Change in volume per atom and distance to the site's neighbours of zirconium-doped crystals

Listed below are 9 zirconium-doped crystals, each with its change in volume per atom and distance to the site's neighbours, all calculated with CHGNet 0.3.0 as implemented in the chgnet package.

```
crystal    crystal structure                      defect  change in volume (%)  mean distance to neighbours (Å)
YTaO4                   C2/c  Zr-doped, cell of 24 atoms                 -2.58                            2.280
Y2Si2O7               P2_1/m  Zr-doped, cell of 44 atoms                 -1.02                            2.259
LuS                rock salt  Zr-doped, cell of 32 atoms                 -0.33                            2.671
Sc4AlInN6               C2/m  Zr-doped, cell of 24 atoms                  1.12                            2.244
Cs2GeCl6               Fm-3m  Zr-doped, cell of 36 atoms                  1.15                            2.493
BaTiO3                  Amm2  Zr-doped, cell of 40 atoms                  1.19                            2.128
LiTaO3                   R3c  Zr-doped, cell of 40 atoms                  1.41                            2.108
NbPO5                 P4/nmm  Zr-doped, cell of 28 atoms                  1.46                            2.050
NaTiO2                   R3m  Zr-doped, cell of 28 atoms                  2.83                            2.150
```

The distance to the site's neighbours and the change in volume per atom move in opposite directions in most cases, though not in every pair of crystals. One departure concerns Zr-doped LuS and Zr-doped YTaO4. With a distance to the site's neighbours of 2.671 Å, Zr-doped LuS exceeds Zr-doped YTaO4 (2.280 Å), while its change in volume per atom, at -0.33 %, is larger than that of Zr-doped YTaO4, at -2.58 %. The change in volume per atom ranges from -2.58 % for Zr-doped YTaO4 to 2.83 % for Zr-doped NaTiO2.